We calculated density and band gap for 6 crystals of space group R3m. The method was PBEsol and the program was GPAW 26.7.0. The results are collected in the table below.

```json
[
  {"crystal": "Ca2TeSe", "density (g/cm³)": 3.1, "band gap (eV)": 2.5},
  {"crystal": "LiAlS2", "density (g/cm³)": 2.1, "band gap (eV)": 1.5},
  {"crystal": "Zr2Co2BiSb", "density (g/cm³)": 9.3, "band gap (eV)": 1.0},
  {"crystal": "AlAgAu5Sn", "density (g/cm³)": 14.5, "band gap (eV)": 0.0},
  {"crystal": "CdSnSbP", "density (g/cm³)": 5.4, "band gap (eV)": 0.0},
  {"crystal": "TaNbSiC", "density (g/cm³)": 9.4, "band gap (eV)": 0.0}
]
```

Compare the columns for density and band gap. Where the density is higher, the band gap is mostly smaller. The tendency does not hold everywhere. Take Ca2TeSe and LiAlS2. The density of Ca2TeSe is 3.1 g/cm³ and that of LiAlS2 is 2.1 g/cm³, so Ca2TeSe has the higher density. Even so, the band gap of Ca2TeSe is larger than that of LiAlS2, 2.5 eV compared with 1.5 eV. With PBEsol, calculated band gaps tend to come out smaller than the measured values.